# Computed density and volume per atom across crystals that contain caesium

Calculated with PBE in VASP 6.6.1, the density and volume per atom of 10 crystals that contain caesium are collected in the table below.

<table>
<tr><th>crystal</th><th>structure</th><th>density (g/cm³)</th><th>volume per atom (Å³)</th></tr>
<tr><td>CsIn</td><td>wurtzite</td><td>4.1</td><td>50.3</td></tr>
<tr><td>CsAs2</td><td>P4/nmm</td><td>5.0</td><td>31.2</td></tr>
<tr><td>Cs3N</td><td>Im-3m</td><td>3.9</td><td>44.4</td></tr>
<tr><td>Cs4Zn</td><td>I422</td><td>2.4</td><td>83.7</td></tr>
<tr><td>CsO7</td><td>Fm-3m</td><td>4.7</td><td>10.9</td></tr>
<tr><td>CsRuSe3</td><td>cubic perovskite</td><td>5.9</td><td>26.6</td></tr>
<tr><td>CsCrBr3</td><td>cubic perovskite</td><td>4.6</td><td>30.9</td></tr>
<tr><td>CsMg2Br2</td><td>P6/mmm</td><td>2.6</td><td>44.0</td></tr>
<tr><td>Cs4ErTe</td><td>P6mm</td><td>3.0</td><td>75.7</td></tr>
<tr><td>Cs4Sn</td><td>Pm-3m</td><td>2.3</td><td>92.0</td></tr>
</table>

Density and volume per atom tend to move in opposite directions here, with some exceptions. One exception: CsIn has the higher density (4.1 g/cm³ against 2.6 g/cm³ for CsMg2Br2), yet its volume per atom (50.3 Å³) is larger than that of CsMg2Br2 (44.0 Å³).

Although CsIn takes up more volume per atom than CsMg2Br2, its mean atomic mass of 124 u, against 68 u, is what makes it the denser of the two. Of all entries, CsRuSe3 has the highest density at 5.9 g/cm³, while Cs4Sn has the lowest at 2.3 g/cm³.